In a series of VASP calculations with PBEsol, the distance to the site's neighbours, substitution energy and maximum gap near the Fermi level were determined for 10 point defects in crystals that contain carbon, and the table summarizes the outcome.

```
crystal      crystal structure                                                                defect  mean distance to neighbours (Å)  substitution energy (eV)  max. gap near the Fermi level (eV)
Cs2LiIrC6N6              Fm-3m                                            Rb-doped, cell of 32 atoms                            3.817                      0.32                               5.197
C                      diamond    B-doped, +0.5% biaxial strain in the (111) plane, cell of 32 atoms                            1.592                      1.12                               3.853
CaMgC2N4                  C2/m                                            Sr-doped, cell of 32 atoms                            2.513                      0.51                               3.407
MnCO3                     R-3c                                            Cu-doped, cell of 40 atoms                            2.161                      1.89                               1.675
SiSn5C6                   P31m                                             B-doped, cell of 36 atoms                            2.175                      0.53                               1.279
ZrSiC2                     R3m                                            In-doped, cell of 28 atoms                            2.295                      1.89                               1.032
Al4C3                     R-3m  As-doped, +1.5% biaxial strain in the (0001) plane, cell of 28 atoms                            2.324                      2.61                               0.732
SiC                     P6_3mc                                            Au-doped, cell of 32 atoms                            2.118                      5.82                               0.707
Si4SnC5                   P3m1                                            Bi-doped, cell of 40 atoms                            2.214                      2.98                               0.538
Si3Sn2C5                   R3m                                            Bi-doped, cell of 30 atoms                            2.306                      3.74                               0.291
```

A general tendency emerges from the data, in that a smaller maximum gap near the Fermi level is usually found in crystals with a higher substitution energy. An exception to the trend appears when B-doped C is compared with Sr-doped CaMgC2N4. The substitution energy of B-doped C, 1.12 eV, is higher than that of Sr-doped CaMgC2N4, 0.51 eV, and still its maximum gap near the Fermi level is larger, 3.853 eV against 3.407 eV. The substitution energy spans a range from 0.32 eV for Rb-doped Cs2LiIrC6N6 up to 5.82 eV for Au-doped SiC. If only the 5 crystals that contain silicon are considered, the average substitution energy is 2.99 eV, whereas the other crystals give an average of 1.29 eV.

All defects considered are neutral, with energies given for atoms exchanged with the pure elements.